Gallium-doped crystals: calculated maximum gap near the Fermi level, distance to the site's neighbours and substitution energy

For 7 gallium-doped crystals, the table reports maximum gap near the Fermi level, distance to the site's neighbours and substitution energy as obtained from calculations with PBE. These calculations were carried out in VASP 6.6.1.

```
crystal  crystal structure                                                               defect  max. gap near the Fermi level (eV)  mean distance to neighbours (Å)  substitution energy (eV)
LiH              rock salt                                           Ga-doped, cell of 54 atoms                                 1.5                           2.2403                     3.178
SiC                  I-4m2  Ga-doped, −1.2% biaxial strain in the (001) plane, cell of 32 atoms                                 1.2                           2.0012                     2.622
MgTe              wurtzite                                           Ga-doped, cell of 36 atoms                                 1.3                           2.8537                     1.852
ZrSiC2                P3m1                                           Ga-doped, cell of 32 atoms                                 0.9                           2.1169                     1.806
PbTiO3                P4mm                                           Ga-doped, cell of 30 atoms                                 1.1                           2.0482                     0.823
MgZnO2                Ama2                                           Ga-doped, cell of 32 atoms                                 1.7                           1.9142                     0.123
InF3                  R-3c                                           Ga-doped, cell of 32 atoms                                 3.8                           1.9423                    -0.186
```

The substitution energy ranges from -0.186 eV for Ga-doped InF3 to 3.178 eV for Ga-doped LiH. Where the substitution energy is higher, the distance to the site's neighbours is usually larger as well. A counterexample is found in Ga-doped SiC and Ga-doped ZrSiC2. With 2.622 eV against 1.806 eV, Ga-doped SiC has the higher substitution energy. With 2.0012 Å against 2.1169 Å, its distance to the site's neighbours is still smaller than that of Ga-doped ZrSiC2. The defect energies assume exchange of atoms with the pure elements. The defects themselves are neutral.